Table of density and Poisson's ratio for crystals of space group P4/mmm that contain chlorine

Each row of the table is one of 8 crystals of space group P4/mmm that contain chlorine. The columns hold density and Poisson's ratio. These were obtained from calculations with MACE-MPA-0 in MACE 0.3.16.

\begin{tabular}{lrr}
\hline
crystal & density (g/cm³) & Poisson's ratio \\
\hline
Li6BrClO2 & 2.5 & 0.218 \\
K2BrCl & 2.6 & 0.294 \\
Cs2NaLaCl6 & 3.0 & 0.272 \\
Cs2SnPbCl6 & 3.6 & 0.296 \\
CsPbBr2Cl & 4.3 & 0.321 \\
MgZr2As3Cl & 5.0 & 0.277 \\
Cd2AgCCl & 6.6 & 0.349 \\
YBi2ClO4 & 7.3 & 0.324 \\
\hline
\end{tabular}

For Cd2AgCCl, the Poisson's ratio is 0.349. No other crystal in the table reaches this value. At the other end, Li6BrClO2 has the lowest Poisson's ratio, 0.218. Crystals with a higher Poisson's ratio mostly have a higher density as well. Cs2SnPbCl6 and MgZr2As3Cl are an example of an exception. Although the Poisson's ratio of Cs2SnPbCl6 is higher, at 0.296 against 0.277, its density is lower, at 3.6 g/cm³ against 5.0 g/cm³. Cs2NaLaCl6 and MgZr2As3Cl have nearly the same Poisson's ratio, 0.272 and 0.277. Their density differs clearly, with 3.0 g/cm³ for Cs2NaLaCl6 and 5.0 g/cm³ for MgZr2As3Cl.